In this example we computed the maximum gap near the Fermi level and maximum atomic spin moment of 7 nitrogen-doped crystals. Every calculation used HSE06@PBE and was run in GPAW. We did not relax the structures in this step. They had already been relaxed with PBE.

| crystal | crystal structure | defect | max. gap near the Fermi level (eV) | max. spin moment of an atom (μB) |
|---|---|---|---|---|
| Zr3HfO8 | I-42m | N-doped, cell of 24 atoms | 3.103 | 0.23 |
| Li2TaNbO6 | R3 | N-doped, cell of 40 atoms | 2.837 | 0.26 |
| HfO2 | Pca2_1 | N-doped, cell of 24 atoms | 2.837 | 0.26 |
| HfSnO4 | Cmmm | N-doped, cell of 24 atoms | 2.762 | 0.28 |
| SiO2 | rutile | N-doped, +1% biaxial strain in the (001) plane, cell of 24 atoms | 3.910 | 0.29 |
| AlGa3O6 | Cm | N-doped, cell of 30 atoms | 3.452 | 0.30 |
| TeO3 | R-3c | N-doped, cell of 32 atoms | 1.780 | 0.33 |

We also compared the maximum gap near the Fermi level with the maximum atomic spin moment, but in this table the two showed no clear relation. Of all the crystals, N-doped SiO2 had the largest maximum gap near the Fermi level (3.910 eV), while N-doped TeO3 had the smallest (1.780 eV).